### Calculated density, mean nearest-neighbour distance and minimum direct gap for crystals of four elements

This table holds density, mean nearest-neighbour distance and minimum direct gap of 10 crystals of four elements. Each value is a PBE result from Quantum ESPRESSO. Volumes from PBE tend to be slightly too large, which makes densities slightly too low.

| crystal | density (g/cm³) | mean nearest-neighbour distance (Å) | minimum direct gap (eV) |
|---|---|---|---|
| CsSrBrCl2 (P4/mmm) | 3.1 | 3.13 | 4.8 |
| Al3Ga2As3P2 (Cm) | 3.7 | 2.42 | 1.5 |
| Cs2InAgCl6 (Fm-3m) | 3.9 | 2.83 | 1.0 |
| SrLi3InTe4 (P-43m) | 3.9 | 2.90 | 0.9 |
| AlGa3Sb2P2 (Amm2) | 4.5 | 2.49 | 0.1 |
| MgZrAl2O6 (R32) | 4.5 | 1.93 | 3.8 |
| Ti2AlCuO6 (R3) | 4.7 | 1.91 | 1.0 |
| Y2Sc2GaN5 (R3m) | 5.4 | 2.30 | 1.2 |
| Y2GaInO6 (P-6m2) | 5.6 | 2.08 | 2.5 |
| NbGaSn2O6 (P4/mmm) | 6.4 | 2.12 | 0.9 |

Of all entries, NbGaSn2O6 shows the highest density (6.4 g/cm³) and CsSrBrCl2 the lowest (3.1 g/cm³). Crystals with a higher density mostly have a smaller mean nearest-neighbour distance.

The tendency does not always hold. For NbGaSn2O6, the density is higher than for Ti2AlCuO6 (6.4 g/cm³ against 4.7 g/cm³), and still its mean nearest-neighbour distance is larger (2.12 Å against 1.91 Å). Mean density: 5.3 g/cm³ for the 4 crystals that contain oxygen, 4.1 g/cm³ for the others.